# Table of change in volume per atom, gap between filled and empty levels and distance to the site's neighbours: point defects in crystals that contain zinc

Using the unnamed code and PBEsol, the change in volume per atom, gap between filled and empty levels and distance to the site's neighbours were calculated for 6 point defects in crystals that contain zinc. The results are tabulated below.

| crystal | crystal structure | defect | change in volume (%) | gap between filled and empty levels (eV) | mean distance to neighbours (Å) |
|---|---|---|---|---|---|
| Y2ZnNiO6 | R-3 | Cd-doped, cell of 40 atoms | 3.77 | 0.988 | 2.2107 |
| MgZnO2 | P3m1 | 5.56% N | 0.21 | 0.045 | 1.9841 |
| ZnSnF6 | R-3 | In-doped, cell of 32 atoms | 0.19 | 0.000 | 2.0717 |
| MgZn4Se4S | R3m | Bi-doped, cell of 30 atoms | 3.43 | 0.049 | 2.8256 |
| Na2HfZnO4 | C2/m | 16.7% La | 2.72 | 0.000 | 2.3417 |
| Zn2CdO3 | Imm2 | In-doped, cell of 30 atoms | 2.49 | 0.000 | 2.0826 |

Crystals with a larger change in volume per atom tend to have a larger gap between filled and empty levels as well, although the trend is not without exceptions. The trend does not hold for Na2HfZnO4 with 16.7% La and MgZnO2 with 5.56% N. Although the change in volume per atom of Na2HfZnO4 with 16.7% La is larger (2.72 % compared with 0.21 %), its gap between filled and empty levels of 0.000 eV is smaller than the 0.045 eV of MgZnO2 with 5.56% N.